Density and volume per atom of crystals that contain zinc

Each of the 9 crystals that contain zinc in this table has its density and volume per atom from a revPBE+D3(BJ) calculation run in GPAW.

| crystal | density (g/cm³) | volume per atom (Å³) |
|---|---|---|
| MgZnO2 (P4/mmm) | 5.28 | 9.576 |
| ZnSe (zinc blende) | 5.38 | 22.287 |
| ZnSnAsP (Pmm2) | 5.16 | 23.332 |
| Zn4SeS3 (P-43m) | 4.55 | 19.911 |
| Zn2TeS (P-4m2) | 5.22 | 23.107 |
| ZnS (zinc blende) | 4.22 | 19.189 |
| ZnO (rock salt) | 6.86 | 9.855 |
| ZnO (zinc blende) | 5.58 | 12.100 |
| ZnTe (zinc blende) | 5.81 | 27.584 |

In this table, volume per atom and density show no clear relation. Mean atomic mass divided by volume per atom gives the density. If the mass is in u and the volume in Å³, a factor of 1.6605 turns the result into g/cm³. Of all the crystals listed, ZnTe has the largest volume per atom (27.584 Å³) and MgZnO2 the smallest volume per atom (9.576 Å³).